## Crystals of space group R-3: elastic constant C11, birefringence, minimum direct gap and longitudinal speed of sound

For each of 11 crystals of space group R-3, the table gives elastic constant C11, birefringence, minimum direct gap and longitudinal speed of sound. The values come from calculations with PBEsol, carried out in VASP.

```
crystal    C11 (GPa)  birefringence, extraordinary less ordinary index  minimum direct gap (eV)  longitudinal speed of sound (km/s)
Mg6WTeO12      235.2                                             −0.05                      3.5                                 6.8
ScAlO3         393.2                                             −0.15                      4.6                                 8.6
MgSiO3         438.4                                             −0.04                      6.1                                 9.9
La2MgSiO6      257.6                                             −0.02                      4.2                                 6.3
ScAlGa2O6      382.6                                             −0.19                      3.8                                 8.0
La2CdSiO6      251.9                                             −0.08                      4.1                                 5.6
RbAlC2O6       180.8                                             −0.17                      4.9                                 5.9
ScAlBi2O6      261.1                                             −0.17                      2.6                                 5.4
CsAlC2O6       164.8                                             −0.14                      4.8                                 5.5
TeSO6          280.3                                              0.33                      1.5                                 7.6
CaPbO3         200.2                                             −0.19                      1.8                                 5.1
```

- CsAlC2O6 has the lowest elastic constant C11 in the table, at 164.8 GPa. The highest elastic constant C11, 438.4 GPa, is found for MgSiO3.
- A higher longitudinal speed of sound mostly goes with a higher elastic constant C11 in this set.
- The tendency does not hold in every case. Compare Mg6WTeO12 and ScAlBi2O6: the former has the higher longitudinal speed of sound (6.8 km/s against 5.4 km/s), but its elastic constant C11 is lower (235.2 GPa against 261.1 GPa).
- The comparison of CsAlC2O6 with CaPbO3 is also not in line with the tendency: CsAlC2O6 has the higher longitudinal speed of sound of the two (5.5 km/s for CsAlC2O6, 5.1 km/s for CaPbO3), and nevertheless its elastic constant C11 is lower (164.8 GPa for CsAlC2O6, 200.2 GPa for CaPbO3).
- For the 3 entries that contain scandium, the mean elastic constant C11 is 345.6 GPa, compared with 251.2 GPa for all other entries.

Calculations of this kind do not show whether all of these crystals can be made. Some exist only on paper.